A table of longitudinal speed of sound, transverse speed of sound and density for crystals that contain nitrogen

We calculated the longitudinal speed of sound, transverse speed of sound and density of 12 crystals that contain nitrogen with MACE-MPA-0, using MACE 0.3.16. The results are shown in the table below.

\begin{tabular}{lrrrr}
\hline
crystal & structure & longitudinal speed of sound (km/s) & transverse speed of sound (km/s) & density (g/cm³) \\
\hline
WMoN2 & P6\_3/mmc & 7.53 & 4.09 & 12.882 \\
ZrHfVN3 & Imm2 & 6.74 & 3.72 & 8.959 \\
Mn2NCl & P-4m2 & 4.70 & 2.17 & 4.403 \\
YScC3N6 & Cm & 7.39 & 3.65 & 3.136 \\
TaMoN2 & P6\_3/mmc & 7.30 & 3.73 & 12.167 \\
Ti3MoN2 & Imm2 & 7.12 & 3.93 & 5.903 \\
Ta2WN3 & P-62m & 5.53 & 2.27 & 14.828 \\
Zr2Hf2C3N & R3m & 7.32 & 4.40 & 9.694 \\
AlGaB2N4 & P-42m & 9.75 & 5.62 & 4.341 \\
AlGa3P2N2 & Cm & 5.73 & 3.09 & 4.309 \\
AlGa5N6 & P31m & 7.31 & 4.31 & 5.521 \\
ScAlGa6In4N12 & Cm & 5.96 & 3.23 & 5.865 \\
\hline
\end{tabular}

Among these crystals, the longitudinal speed of sound is highest for AlGaB2N4, where it reaches 9.75 km/s. It is lowest for Mn2NCl, at 4.70 km/s. Comparing any two crystals in the table, the one with the higher transverse speed of sound will usually have the higher longitudinal speed of sound too. This is a general pattern rather than a rule without exceptions. We can see an exception when we compare Ti3MoN2 with YScC3N6. Ti3MoN2 has the higher transverse speed of sound (3.93 km/s against 3.65 km/s), and yet its longitudinal speed of sound of 7.12 km/s is lower than the 7.39 km/s of YScC3N6.